## The ionisation energy and band gap of films with (001) faces that contain sulfur

We calculated the ionisation energy and band gap of 9 films with (001) faces that contain sulfur with r2SCAN in VASP. The table reports the results. A separate relaxation with PBEsol supplied the crystal structures.

```
crystal	crystal structure	film	ionisation energy (eV)	band gap (eV)
Pb3SeS2(001)	Immm	19.0 Å	4.308	0.3
Ir2SbAsS2(001)	P2_1	17.7 Å	5.126	0.6
SnPb2S3(001)	Immm	12.4 Å	3.936	0.8
Na3PTeS3(001)	–	14 Å, Te at the surface	5.878	2.0
SrS(001)	rock salt	14.9 Å	4.746	2.8
CaS(001)	rock salt	8.5 Å	5.032	2.9
Hf2SO3(001)	–	10 Å, S at the surface	7.157	3.1
Si5S2O8(001)	–	9 Å, S at the surface	7.368	3.4
MgS(001)	rock salt	10.4 Å	5.820	3.6
```

- Of all crystals in the table, Si5S2O8(001) has the highest ionisation energy, at 7.368 eV. The lowest ionisation energy belongs to SnPb2S3(001), at 3.936 eV.
- Where the band gap is larger, the ionisation energy is usually higher too.
- Compare SrS(001) with Ir2SbAsS2(001). The band gap is 2.8 eV for SrS(001) and 0.6 eV for Ir2SbAsS2(001). The ionisation energy, however, is 4.746 eV for SrS(001) and 5.126 eV for Ir2SbAsS2(001), so it is lower for SrS(001).